# Calculated electron affinity and ionisation energy of films with (110) faces

This report covers 8 films with (110) faces. Their electron affinity and ionisation energy were obtained from PBEsol calculations carried out in VASP 6.6.1 and are given in the following table. Prior to these calculations, the crystal structures had been relaxed with PBE.

```json
[
  {"crystal": "MgSnPb4S6(110)", "crystal structure": "P2/m", "film": "3.6 Å", "electron affinity (eV)": 3.643, "ionisation energy (eV)": 3.877},
  {"crystal": "SiO2(110)", "crystal structure": "I-4", "film": "12.5 Å", "electron affinity (eV)": 4.399, "ionisation energy (eV)": 8.122},
  {"crystal": "InSb(110)", "crystal structure": "–", "film": "12 Å, Sb at the surface", "electron affinity (eV)": 4.098, "ionisation energy (eV)": 4.573},
  {"crystal": "AlAs(110)", "crystal structure": "zinc blende", "film": "22.3 Å", "electron affinity (eV)": 4.425, "ionisation energy (eV)": 5.342},
  {"crystal": "SiC(110)", "crystal structure": "zinc blende", "film": "15.5 Å, H-capped", "electron affinity (eV)": 3.467, "ionisation energy (eV)": 5.032},
  {"crystal": "InP(110)", "crystal structure": "zinc blende", "film": "16.9 Å", "electron affinity (eV)": 4.359, "ionisation energy (eV)": 5.180},
  {"crystal": "InBi(110)", "crystal structure": "zinc blende", "film": "7.3 Å", "electron affinity (eV)": 4.166, "ionisation energy (eV)": 4.215},
  {"crystal": "C(110)", "crystal structure": "diamond", "film": "16.4 Å, H-capped", "electron affinity (eV)": 0.940, "ionisation energy (eV)": 2.971}
]
```

In general, the larger the electron affinity, the higher the ionisation energy, with some exceptions. The comparison of InBi(110) with SiC(110) runs against this tendency. Although the electron affinity of InBi(110) is larger, at 4.166 eV compared with 3.467 eV, its ionisation energy of 4.215 eV is lower than the 5.032 eV of SiC(110). For SiO2(110) and AlAs(110), the electron affinities agree closely, at 4.399 eV and 4.425 eV, whereas the ionisation energies, 8.122 eV and 5.342 eV, are clearly distinct. Of the crystals in the table, SiO2(110) has the highest ionisation energy, at 8.122 eV, and C(110) the lowest, at 2.971 eV.